This table gives formation energy and volume per atom for 11 crystals of space group Amm2. They were computed in MACE at the MACE-MPA-0 level. The column of mean atomic mass is derived from the formula alone and involves no calculation.

```
crystal    mean atomic mass (u)  formation energy (eV/atom)  volume per atom (Å³)
BeSiCO                       16                      -1.007                 9.359
CoNiSi                       49                      -0.446                11.144
ZrHf2SiO8                    50                      -3.239                11.167
TiAlBi2O6                    59                      -2.199                12.588
CaNb2PbO6                    53                      -2.457                13.382
Ni2AsP                       56                      -0.339                13.572
ZrHfGe2O6                    51                      -2.496                14.542
Hf2TlSbO6                    78                      -2.628                14.626
MnFePdPt5                   149                      -0.277                15.086
PbZrO3                       69                      -2.589                15.261
GaIn3Sb4                    113                      -0.122                34.485
```

GaIn3Sb4 has the largest volume per atom, 34.485 Å³, while BeSiCO has the smallest, 9.359 Å³. The volume per atom and the mean atomic mass tend to rise together: a larger volume per atom usually goes with a higher mean atomic mass. ZrHfGe2O6 departs from this pattern relative to TiAlBi2O6. Its volume per atom is larger, 14.542 Å³ against 12.588 Å³, while its mean atomic mass is lower, 51 u against 59 u.